The table lists volume per atom, density and band gap for 17 crystals that contain oxygen, calculated with LDA in VASP 6.6.1. Mean atomic mass: obtained from the formula, not computed.

| crystal | structure | volume per atom (Å³) | density (g/cm³) | mean atomic mass (u) | band gap (eV) |
|---|---|---|---|---|---|
| Mn2CO | R-3m | 8.43 | 6.79 | 34 | 0.000 |
| Zr2HfO6 | P-3m1 | 10.53 | 8.01 | 51 | 3.388 |
| CdCoO2 | P4/nmm | 10.90 | 7.75 | 51 | 0.000 |
| Ca2LiLaTi4O12 | I4/mmm | 11.12 | 4.55 | 30 | 1.899 |
| Zn3AlInO6 | R3m | 11.14 | 5.88 | 39 | 1.416 |
| Hf2NbWO8 | Cmmm | 11.72 | 8.99 | 63 | 0.000 |
| KTi2BiO6 | Pmm2 | 11.89 | 6.14 | 44 | 2.381 |
| GdScO3 | P3m1 | 12.06 | 6.89 | 50 | 3.037 |
| Ti2Bi2O7 | Fd-3m | 12.13 | 7.79 | 57 | 2.598 |
| Sr2RuSnO6 | P4/mmm | 12.34 | 6.61 | 49 | 0.000 |
| GaInCdO4 | R3m | 12.42 | 6.89 | 52 | 0.748 |
| SrCoSO2 | P4/mmm | 13.25 | 5.28 | 42 | 0.000 |
| Sr2TiPbO6 | Amm2 | 13.58 | 6.44 | 53 | 1.177 |
| BaSrHf2O6 | R3m | 13.68 | 8.23 | 68 | 3.596 |
| WPb3O6 | Fm-3m | 15.29 | 9.79 | 90 | 0.000 |
| P2Se2O | P4/nmm | 16.10 | 4.87 | 47 | 0.000 |
| TiO2 | P6_222 | 19.34 | 2.29 | 27 | 3.384 |

The data give no consistent trend of volume per atom with band gap.

The densities given here are likely slightly high, since LDA usually gives slightly smaller volumes than measured.